**Results for maximum zone-centre phonon frequency without LO shift, minimum optical phonon frequency and volume per atom of crystals of space group F-43m**

The table below lists the maximum zone-centre phonon frequency without LO shift, minimum optical phonon frequency and volume per atom of 16 crystals of space group F-43m. All values were calculated with PBE using VASP.

```
crystal     max. phonon at Γ, no LO shift (cm⁻¹)  min. optical phonon at Γ (cm⁻¹)  volume per atom (Å³)
HfSnO4                                    940.29                            11.58                 30.01
MgZrTlAg                                  195.25                            85.76                 21.19
Al5AuS8                                   458.03                            63.82                 18.73
Al5CuS8                                   443.99                           116.46                 17.95
GaAg2Pt                                   160.36                            92.73                 16.50
GaCo4AuS8                                 420.78                            73.83                 16.27
BaCaYTaO6                                 826.44                          −189.29                 15.00
CeCdNi4                                   282.96                           108.25                 14.83
Li2GaRh                                   424.03                           173.26                 13.46
NiCu2Ag                                   216.58                           150.44                 13.19
SrHfTiSnO6                                820.06                          −143.02                 13.18
NbMnAlCo                                  324.46                           216.12                 13.11
TaMnAlCo                                  325.02                           199.02                 13.10
KLaMgTeO6                                 760.83                          −173.26                 12.74
Li4CoF7                                   647.92                            83.40                 12.20
LaTiAlGeO6                                809.39                          −198.70                 11.32
```

The values of the volume per atom extend from 11.32 Å³, obtained for LaTiAlGeO6, up to 30.01 Å³, obtained for HfSnO4. No clear relation between the volume per atom and the maximum zone-centre phonon frequency without LO shift can be discerned in this table. A nearly equal volume per atom is found for BaCaYTaO6 (15.00 Å³) and CeCdNi4 (14.83 Å³), whereas the maximum zone-centre phonon frequency without LO shift is 826.44 cm⁻¹ for the former and 282.96 cm⁻¹ for the latter.

By the convention adopted for the table, imaginary phonon frequencies are reported as negative numbers. A structure for which such a frequency is found is not stable in the form in which it was computed.